# Minimum optical phonon frequency and volume per atom for a set of crystals of space group R-3m

The table below lists the calculated minimum optical phonon frequency and volume per atom of 11 crystals of space group R-3m. All values were obtained with HSE06 in the unnamed code.

```
crystal,min. optical phonon at Γ (cm⁻¹),volume per atom (Å³)
InCuSe2,-70.89,20.433
MgSn2Bi2,47.13,29.888
HfZn3Ga3,53.55,18.224
MgSn2Sb2,55.32,28.301
In4C3,67.62,16.797
InAgO2,81.71,14.806
Ga4C3,101.53,12.326
Ca3MgC4N8,111.94,13.602
LaCuO2,115.84,18.080
Sc3N2,131.87,14.155
Al4C3,177.81,11.416
```

At the upper end of the minimum optical phonon frequency column stands Al4C3 with 177.81 cm⁻¹. At the lower end stands InCuSe2 with -70.89 cm⁻¹. When the crystals are compared pairwise, the one with the higher minimum optical phonon frequency mostly has the smaller volume per atom. Not every pair follows the rule. For LaCuO2 the minimum optical phonon frequency is 115.84 cm⁻¹ and for InAgO2 it is 81.71 cm⁻¹, yet the volume per atom of LaCuO2 (18.080 Å³) is larger than that of InAgO2 (14.806 Å³). For Al4C3 177.81 cm⁻¹, Ga4C3 101.53 cm⁻¹, In4C3 67.62 cm⁻¹, where a single element is exchanged for heavier members of its group, each step lowers the minimum optical phonon frequency. If the table is split into the 3 crystals that contain indium and the remainder, the mean minimum optical phonon frequency is 26.15 cm⁻¹ in the first group and 99.37 cm⁻¹ in the second. When reading the phonon table, treat each negative frequency as an imaginary one. A structure with an imaginary frequency is not stable in this form.